## Calculated shear modulus and band gap of crystals of four elements

The following table covers 10 crystals of four elements. The shear modulus and band gap given there were calculated in SIESTA with PBEsol. Calculations of this kind do not show whether all of these crystals can actually be made, and some of them exist only on paper.

```
crystal	shear modulus (GPa)	band gap (eV)
TiInFeCo (F-43m)	95.50	0.000
GaInBiAs (Pmm2)	20.99	0.000
TiNb2MoN4 (P3m1)	213.68	0.000
ZnCdHg2S4 (P-42m)	15.74	0.524
MgZn3Cd2O6 (P31m)	25.98	0.704
Mg2GaCuSe4 (I-42m)	17.67	0.983
ScGaCu2S4 (I-42m)	14.15	1.067
Zn2CdHgS4 (P-42m)	20.50	1.068
MgCd2SeS2 (P3m1)	15.85	1.139
MgCd3Se2S2 (Cmm2)	15.69	1.282
```

Of the crystals in the table, TiNb2MoN4 has the highest shear modulus, at 213.68 GPa, and ScGaCu2S4 has the lowest shear modulus, at 14.15 GPa. The band gap and the shear modulus tend to move in opposite directions: crystals with a larger band gap mostly show a lower shear modulus. This does not hold for Zn2CdHgS4 and ZnCdHg2S4. The band gap of Zn2CdHgS4 is larger, at 1.068 eV against 0.524 eV, but its shear modulus is higher, at 20.50 GPa against 15.74 GPa. Taking separately the 5 crystals that contain sulfur, I find a mean shear modulus of 16.39 GPa, compared with 74.76 GPa for the other crystals.